The table gives calculated distance to the site's neighbours and change in volume per atom for 9 point defects in crystals that contain nickel. The calculations were done in UPET 0.3.1 at the PET-OMAD-S level.

| crystal | crystal structure | defect | mean distance to neighbours (Å) | change in volume (%) |
|---|---|---|---|---|
| Ni2RuSi6 | P-3m1 | 12.5% Fe | 2.2853 | -0.715 |
| Ni3Se4 | C2/m | 6.25% S | 2.3430 | -0.954 |
| AlGaNi2 | P4/mmm | 25% Si | 2.3711 | -0.921 |
| TaCo3Ni3Mo | Amm2 | V-doped, cell of 32 atoms | 2.4974 | -1.147 |
| Al3NiCu | P3m1 | 16.7% Co | 2.5263 | -0.159 |
| NiSi | P2_13 | 25% In | 2.5722 | 10.401 |
| Al2NiCu | P4/mmm | 25% Pt | 2.5835 | 3.073 |
| CoNiSi4 | R-3m | In-doped, cell of 24 atoms | 2.6094 | 3.393 |
| Ni3PtSi2Ge2 | P4mm | 25% Al, −1% biaxial strain in the (001) plane | 2.6112 | 0.795 |

The largest change in volume per atom we found belongs to NiSi with 25% In, at 10.401 %. The smallest belongs to V-doped TaCo3Ni3Mo, at -1.147 %. When we compare the distance to the site's neighbours with the change in volume per atom, we see that a larger distance to the site's neighbours usually comes with a larger change in volume per atom. This does not hold for V-doped TaCo3Ni3Mo and Ni2RuSi6 with 12.5% Fe, though: the distance to the site's neighbours of V-doped TaCo3Ni3Mo is larger (2.4974 Å compared with 2.2853 Å), yet its change in volume per atom is smaller than that of Ni2RuSi6 with 12.5% Fe (-1.147 % compared with -0.715 %). NiSi with 25% In (2.5722 Å) and Al2NiCu with 25% Pt (2.5835 Å) hardly differ in distance to the site's neighbours. Their changes in volume per atom, however, are 10.401 % and 3.073 %.